# Band gap and volume per atom across crystals of space group Pm that contain nitrogen

The table lists the band gap and volume per atom of 14 crystals of space group Pm that contain nitrogen. All values were calculated with LDA in VASP 6.6.1. Volumes from LDA tend to be a little too small, which makes the densities a little too high.

```
crystal      band gap (eV)  volume per atom (Å³)
Si3Ge3N8              3.47                  11.2
CrWMo6N8              0.00                   9.5
HfSi2N4               2.41                  12.0
Si5GeN8               4.07                  10.6
RbKH4N2               2.10                  12.7
GaAlN2                3.10                  10.7
SnH5CI2BrN2           0.43                  18.5
V2W3C2N3              0.00                   9.4
Ga3AlN4               2.60                  10.9
Si5SnN8               2.99                  11.2
NbMoCN                0.00                  10.3
B2AsN                 0.00                   9.9
SiPb2N4               0.00                  14.0
ZnSnN2                0.00                  13.1
```

There is no obvious link between the volume per atom and the band gap here. In the table, 3 crystals contain tin. Their mean volume per atom is 14.3 Å³, compared with 11.0 Å³ for the rest. The largest volume per atom belongs to SnH5CI2BrN2 (18.5 Å³), the smallest volume per atom to V2W3C2N3 (9.4 Å³).